**Computed minimum direct gaps in a set of crystals of space group C2**

Listed here are 8 crystals of space group C2 together with their minimum direct gaps. The values were computed with HSE06@PBE in GPAW. Structural relaxation had been carried out earlier with PBE, not with the method of these calculations. The column for mean atomic mass is obtained from the formula of each crystal and not from the calculations.

| crystal | minimum direct gap (eV) | mean atomic mass (u) |
|---|---|---|
| ZnHg2S3 | 2.500 | 94 |
| Al2B3Sb5 | 1.837 | 70 |
| HfAg2WO6 | 2.909 | 67 |
| Na2HfWO6 | 5.365 | 50 |
| Na2TaNbO6 | 5.953 | 42 |
| NaLiTaNbO6 | 5.947 | 40 |
| Li2TaNbO6 | 5.892 | 38 |
| LaYSi2O7 | 6.686 | 36 |

The largest minimum direct gap in the table is that of LaYSi2O7, at 6.686 eV, and the smallest is that of Al2B3Sb5, at 1.837 eV. In general, the mean atomic mass is lower where the minimum direct gap is larger.

Compared with Li2TaNbO6, Na2TaNbO6 has a larger minimum direct gap, 5.953 eV against 5.892 eV. Its mean atomic mass, however, is higher: 42 u against 38 u. The mean minimum direct gap is 5.931 eV among the 3 crystals that contain niobium and 3.859 eV among the remainder.